For 20 crystals that contain chromium, the density, mean nearest-neighbour distance and formation energy were calculated with PBEsol using the unnamed plane-wave code, and the results are collected in the following table. No calculation is needed for the mean atomic mass, which is given by the formula. It should be kept in mind that such calculations say nothing about whether every one of these crystals can be made. Some exist only on paper.

```
crystal             density (g/cm³)  mean nearest-neighbour distance (Å)  formation energy (eV/atom)  mean atomic mass (u)
NaCrSe2 (R-3m)                  4.8                               2.6354                     -0.7650                    58
Cr2TeSe (Amm2)                  6.7                               2.6280                     -0.0645                    78
TaNb3Cr8 (P3m1)                 9.0                               2.5385                     -0.0397                    73
Ta3NbCr8 (P3m1)                10.8                               2.5361                     -0.0845                    88
Na3CrCl6 (P-31c)                2.3                               2.4669                     -1.5799                    33
Cr6GeSn (P-3m1)                 8.2                               2.4577                      0.1656                    63
CrSi2 (I4/mmm)                  5.2                               2.4502                     -0.4814                    36
CrNi4 (I4/m)                    9.1                               2.4324                     -0.0293                    57
Cr3Si (Pm-3n)                   6.9                               2.2984                     -0.3982                    46
NbCrAlC (P6_3mc)                6.1                               2.1861                     -0.3531                    46
CrAlMoC (P6_3mc)                6.5                               2.1648                     -0.2132                    47
Hf3Nb2Cr3N8 (Pm)               10.1                               2.1143                     -1.1818                    62
CrW3Mo2N6 (R3)                 12.7                               2.1120                     -0.5034                    73
Ta4CrRu3N4 (I4mm)              13.6                               2.0926                     -0.7123                    95
TaCrN (P4/nmm)                 12.6                               2.0723                     -0.8963                    82
Sr2TiCrO6 (P4/mmm)              5.4                               2.0668                     -2.8691                    37
HfTi3CrN5 (I4mm)                7.6                               2.0581                     -1.6108                    44
LiNbCrO4 (P4_322)               4.8                               1.9380                     -2.1862                    31
NaLiCr2F8 (Immm)                3.3                               1.9291                     -2.6910                    24
CrCo2Pd3O6 (C2/m)               7.8                               1.9213                     -1.0625                    49
```

Among these crystals, the highest formation energy belongs to Cr6GeSn (0.1656 eV/atom) and the lowest formation energy to Sr2TiCrO6 (-2.8691 eV/atom). A tendency can be seen for the mean nearest-neighbour distance to be larger in crystals whose formation energy is higher. Against this trend, CrNi4 has a higher formation energy than NaCrSe2 (-0.0293 eV/atom and -0.7650 eV/atom), but a mean nearest-neighbour distance that is smaller, 2.4324 Å as opposed to 2.6354 Å.